**Table of Fermi velocity and mean nearest-neighbour distance for crystals that contain palladium**

For 10 crystals that contain palladium I computed the Fermi velocity and mean nearest-neighbour distance with PBE. The calculations were carried out in GPAW, and the table summarizes the results.

| crystal | mean Fermi velocity (×10⁵ m/s) | mean nearest-neighbour distance (Å) |
|---|---|---|
| AuPd3 (Cu3Au type) | 2.9 | 2.829 |
| InCuAgPd (F-43m) | 10.9 | 2.781 |
| MnPd (CsCl type) | 6.2 | 2.691 |
| TiPd3 (Cu3Au type) | 2.4 | 2.775 |
| ZrPd (CsCl type) | 4.8 | 2.902 |
| NiPdSiGe (Pmm2) | 6.1 | 2.393 |
| AgPd (P3m1) | 4.2 | 2.827 |
| Li2InPd (F-43m) | 8.7 | 2.776 |
| PdPtSbAs (P3m1) | 6.1 | 2.693 |
| PdO (wurtzite) | 2.8 | 1.980 |

The calculated mean nearest-neighbour distance is smallest for PdO, with 1.980 Å, and largest for ZrPd, with 2.902 Å. Knowing the Fermi velocity of a crystal here gives no clear indication of its mean nearest-neighbour distance.